SIESTA 5.4.2 was used to calculate the formation energy and volume per atom of 12 crystals of 5 elements with vdW-DF-C09, and the results were entered in the table. Unlike the other columns, the mean atomic mass was derived from the formula rather than calculated.

<table>
<tr><th>crystal</th><th>structure</th><th>mean atomic mass (u)</th><th>formation energy (eV/atom)</th><th>volume per atom (Å³)</th></tr>
<tr><td>AlGaIn2SbAs3</td><td>Cm</td><td>84.11</td><td>-0.2235</td><td>27.55</td></tr>
<tr><td>BaZrAl4Si2Ge2</td><td>P2/m</td><td>53.79</td><td>-0.2603</td><td>21.23</td></tr>
<tr><td>K4AgAuSbAs</td><td>Cm</td><td>82.24</td><td>-0.4643</td><td>29.84</td></tr>
<tr><td>VWTe2SeS</td><td>P3m1</td><td>100.17</td><td>-0.4793</td><td>21.53</td></tr>
<tr><td>Al4Cu2AsPSe4</td><td>C222</td><td>54.73</td><td>-0.5480</td><td>22.03</td></tr>
<tr><td>TiAl8Co4NiPt2</td><td>Imm2</td><td>59.27</td><td>-0.6210</td><td>12.96</td></tr>
<tr><td>Al8CoCuRh2Ru4</td><td>Cmmm</td><td>59.28</td><td>-0.6995</td><td>13.16</td></tr>
<tr><td>SrCaTiSnO6</td><td>Pmmm</td><td>39.03</td><td>-2.9371</td><td>12.56</td></tr>
<tr><td>Ca3LaTaAl3O12</td><td>Amm2</td><td>35.65</td><td>-3.4094</td><td>11.06</td></tr>
<tr><td>Ba3LaTaAl3O12</td><td>Amm2</td><td>50.24</td><td>-3.4106</td><td>12.13</td></tr>
<tr><td>BaSrZrTiO6</td><td>Pmm2</td><td>46.00</td><td>-3.6078</td><td>13.42</td></tr>
<tr><td>LaYScAlO6</td><td>R3</td><td>39.57</td><td>-3.7358</td><td>11.67</td></tr>
</table>

- The volume per atom ranged from 11.06 Å³ for Ca3LaTaAl3O12 to 29.84 Å³ for K4AgAuSbAs.
- The table showed a tendency for crystals of larger volume per atom to have a higher formation energy.
- Not every crystal followed this tendency. BaSrZrTiO6, with a volume per atom of 13.42 Å³, had a larger volume per atom than SrCaTiSnO6 (12.56 Å³), yet its formation energy of -3.6078 eV/atom was lower than the -2.9371 eV/atom of SrCaTiSnO6.
- Al4Cu2AsPSe4 and BaZrAl4Si2Ge2 likewise did not follow the tendency: with 22.03 Å³ against 21.23 Å³, Al4Cu2AsPSe4 had the larger volume per atom, while its formation energy was lower, at -0.5480 eV/atom against -0.2603 eV/atom for BaZrAl4Si2Ge2.
- Averaged over the 3 crystals that contain arsenic, the volume per atom was 26.47 Å³, and over the rest 14.41 Å³.
- The volume per atom was almost equal for Al8CoCuRh2Ru4 (13.16 Å³) and BaSrZrTiO6 (13.42 Å³), whereas the formation energy was distinctly different (-0.6995 eV/atom and -3.6078 eV/atom).